Effective electron mass and minimum direct gap across a set of crystals that contain lead

We calculated the effective electron mass and minimum direct gap of 10 crystals that contain lead with mBJ, running the calculations in VASP 6.6.1. The table gathers the results. The structures used here were relaxed beforehand with r2SCAN, another method. Note the difference in origin: the mean atomic mass follows from the formula, not from the calculations.

| crystal | structure | electron mass (mₑ) | minimum direct gap (eV) | mean atomic mass (u) |
|---|---|---|---|---|
| PbS | P6_3/mmc | 0.35 | 2.145 | 120 |
| TaPb2BiO6 | C2/m | 0.59 | 3.196 | 90 |
| BaZr2PbO6 | P4/mmm | 0.67 | 4.513 | 62 |
| YTaPb2O6 | Pmm2 | 0.46 | 3.544 | 78 |
| Si5Ge2PbC4 | R3 | 0.63 | 0.706 | 45 |
| Cd2PbTe2Se | Imm2 | 0.43 | 1.889 | 128 |
| ZrSn2Pb3O9 | Pmm2 | 0.42 | 3.068 | 73 |
| Cs2SnPbF6 | P4/mmm | 0.47 | 2.865 | 71 |
| Ca4SnPbO8 | P2/m | 0.74 | 3.282 | 44 |
| ScTaPb2O6 | Pmm2 | 0.39 | 3.826 | 74 |

Of all the crystals listed, Ca4SnPbO8 has the largest effective electron mass and PbS the smallest effective electron mass, with 0.74 mₑ and 0.35 mₑ. A crystal with a higher mean atomic mass will, more often than not, have a smaller effective electron mass. Not every pair follows this rule. TaPb2BiO6 has a higher mean atomic mass than ZrSn2Pb3O9 (90 u against 73 u), yet its effective electron mass is larger: 0.59 mₑ against 0.42 mₑ.